Below, 11 iodine-doped crystals that contain selenium are listed together with their distance to the site's neighbours and maximum gap near the Fermi level. All values were obtained from calculations with PBE in VASP 6.6.1.

```
crystal    crystal structure                                                              defect  mean distance to neighbours (Å)  max. gap near the Fermi level (eV)
LiPSe2                    Cc  I-doped, +2.4% biaxial strain in the (100) plane, cell of 32 atoms                             2.93                                0.35
Zn3TeSeS                P3m1                                           I-doped, cell of 36 atoms                             2.86                                0.43
Cd2TeSe                P-4m2                                           I-doped, cell of 32 atoms                             3.12                                0.44
Tl3AsSe3                 R3m                                           I-doped, cell of 28 atoms                             3.45                                0.54
Sb2TeSe2                   –                                    I-doped, sheet, cell of 35 atoms                             3.27                                0.61
SiSeS                      –                                    I-doped, sheet, cell of 36 atoms                             2.93                                0.61
Pb2TeSe                 R-3m                                           I-doped, cell of 28 atoms                             3.42                                0.70
Zn5Te3Se2              I-4m2                                           I-doped, cell of 30 atoms                             2.88                                0.76
MgCd2Se3                P3m1                                           I-doped, cell of 24 atoms                             3.05                                0.90
MgZnSe2                 P3m1                                           I-doped, cell of 36 atoms                             2.96                                1.25
Mg2TeSe                P-4m2                                           I-doped, cell of 32 atoms                             3.00                                1.78
```

Values of distance to the site's neighbours extend from 2.86 Å, calculated for I-doped Zn3TeSeS, up to 3.45 Å, calculated for I-doped Tl3AsSe3. The maximum gap near the Fermi level and the distance to the site's neighbours vary largely independently of each other in the table. For the 3 crystals that contain zinc, the mean distance to the site's neighbours amounts to 2.90 Å. For all others it is 3.15 Å.